Table of volume per atom and density for crystals of three elements

The table lists the volume per atom and density of 10 crystals of three elements, calculated with PET-MAD-S 1.6 in UPET. The column of mean atomic mass is obtained directly from the composition.

```
crystal      structure  volume per atom (Å³)  density (g/cm³)  mean atomic mass (u)
NbSiAs          P4/nmm                 16.25              6.7                    65
AlBi3N4          P-43m                 17.73              8.3                    89
ZnSiN2             R3m                 10.44              4.8                    30
SnPbTe2           R-3m                 33.88              7.1                   145
Si4GeSn3            Cm                 25.71              4.4                    68
MgHgSb    half-Heusler                 26.13              7.3                   116
YIn5N6            P31m                 16.02              6.5                    62
LaScO3            R-3c                 13.23              5.8                    46
Nb2AsP              P1                 16.76              7.2                    73
NaHF2             R-3m                 11.66              2.2                    15
```

The table shows a broad positive relation between mean atomic mass and density: a higher mean atomic mass usually accompanies a higher density. Counter to this, SnPbTe2 combines a higher mean atomic mass than AlBi3N4 (145 u against 89 u) with a lower density (7.1 g/cm³ against 8.3 g/cm³).

Density is the mean atomic mass divided by the volume per atom. For SnPbTe2 the volume per atom is 33.88 Å³, for AlBi3N4 it is 17.73 Å³. This difference outweighs the heavier atoms of SnPbTe2, so SnPbTe2 is the less dense crystal. Si4GeSn3 and YIn5N6 also depart from the tendency. Si4GeSn3 has the higher mean atomic mass (68 u against 62 u), but its density, 4.4 g/cm³, is lower than that of YIn5N6, 6.5 g/cm³. The crystal Si4GeSn3 has the heavier atoms, yet it is the less dense of the two. This follows from the larger volume per atom of Si4GeSn3: 25.71 Å³, against 16.02 Å³ for YIn5N6. Of the crystals listed, AlBi3N4 has the highest density (8.3 g/cm³) and NaHF2 the lowest (2.2 g/cm³).